## Density and mean nearest-neighbour distance of crystals of space group Cm that contain silicon

For 8 crystals of space group Cm that contain silicon, we calculated density and mean nearest-neighbour distance with r2SCAN in VASP. The results are in the table. Unlike the other columns, the mean atomic mass follows directly from the formula.

```
crystal	mean atomic mass (u)	density (g/cm³)	mean nearest-neighbour distance (Å)
NiPt3Si4	95	10.98	2.3603
W3Si5Ge	85	10.30	2.5916
WMo2Si5Ge	65	7.94	2.5881
Ta3Si4Ge2C5	61	7.47	2.0157
Ni7RuSi8	46	6.28	2.2912
CoNiRu2Si8	45	5.56	2.3051
SiGe4Sn5	91	5.36	2.5472
MgSiGeSnN4	37	4.92	1.8455
```

Of all crystals here, W3Si5Ge has the largest mean nearest-neighbour distance (2.5916 Å) and MgSiGeSnN4 the smallest mean nearest-neighbour distance (1.8455 Å). In most cases, the crystal with the higher mean atomic mass also has the larger mean nearest-neighbour distance. Not all crystals follow this. NiPt3Si4 has a higher mean atomic mass than W3Si5Ge, 95 u against 85 u. Its mean nearest-neighbour distance, 2.3603 Å, is still smaller than the 2.5916 Å of W3Si5Ge. Ta3Si4Ge2C5 and CoNiRu2Si8 are also an exception. Ta3Si4Ge2C5 has the higher mean atomic mass (61 u against 45 u), but its mean nearest-neighbour distance is smaller: 2.0157 Å against 2.3051 Å.